# Surface energy and mean nearest-neighbour distance for a set of films that contain zirconium

The surface energy and mean nearest-neighbour distance of 14 films that contain zirconium are given in the table below. None of these values is measured: each was calculated with MACE-MPA-0 in MACE.

```json
[
  {"crystal": "ZrHfZn2(110)", "crystal structure": "P4mm", "film": "6.5 Å", "surface energy (J/m²)": 1.364, "mean nearest-neighbour distance (Å)": 2.7988},
  {"crystal": "ZrNb2CN2(001)", "crystal structure": "I4/mmm", "film": "13.3 Å", "surface energy (J/m²)": 0.843, "mean nearest-neighbour distance (Å)": 2.2023},
  {"crystal": "Zr2SiPb(100)", "crystal structure": "Pmn2_1", "film": "8.0 Å", "surface energy (J/m²)": 1.276, "mean nearest-neighbour distance (Å)": 2.7412},
  {"crystal": "Zr2HfS6(11-20)", "crystal structure": "P-3m1", "film": "7.0 Å", "surface energy (J/m²)": 0.359, "mean nearest-neighbour distance (Å)": 2.4758},
  {"crystal": "ZrTiN2(010)", "crystal structure": "Pmmn", "film": "8.9 Å", "surface energy (J/m²)": 1.298, "mean nearest-neighbour distance (Å)": 2.1350},
  {"crystal": "ZrTiPb2O6(010)", "crystal structure": "Amm2", "film": "8.0 Å", "surface energy (J/m²)": 0.638, "mean nearest-neighbour distance (Å)": 2.0415},
  {"crystal": "ZrCoSb(110)", "crystal structure": "half-Heusler", "film": "10.8 Å", "surface energy (J/m²)": 1.534, "mean nearest-neighbour distance (Å)": 2.5708},
  {"crystal": "ZrHfCN(100)", "crystal structure": "Pmn2_1", "film": "6.4 Å", "surface energy (J/m²)": 2.588, "mean nearest-neighbour distance (Å)": 2.1586},
  {"crystal": "ZrNi(001)", "crystal structure": "Cmcm", "film": "12.2 Å", "surface energy (J/m²)": 1.749, "mean nearest-neighbour distance (Å)": 2.6083},
  {"crystal": "Zr2Si(100)", "crystal structure": "I4/mcm", "film": "6.6 Å", "surface energy (J/m²)": 2.193, "mean nearest-neighbour distance (Å)": 2.7334},
  {"crystal": "Zr4CN3(010)", "crystal structure": "C2/m", "film": "6.4 Å", "surface energy (J/m²)": 2.435, "mean nearest-neighbour distance (Å)": 2.1814},
  {"crystal": "ZrFe2Si2(100)", "crystal structure": "I4/mmm", "film": "7.6 Å", "surface energy (J/m²)": 2.281, "mean nearest-neighbour distance (Å)": 2.3738},
  {"crystal": "Zr2Ga(101)", "crystal structure": "I4/mcm", "film": "4.2 Å", "surface energy (J/m²)": 1.613, "mean nearest-neighbour distance (Å)": 2.8519},
  {"crystal": "ZrGa2(010)", "crystal structure": "Cmmm", "film": "13.0 Å", "surface energy (J/m²)": 1.303, "mean nearest-neighbour distance (Å)": 2.7960}
]
```

For these crystals, the surface energy and the mean nearest-neighbour distance seem to vary independently of each other.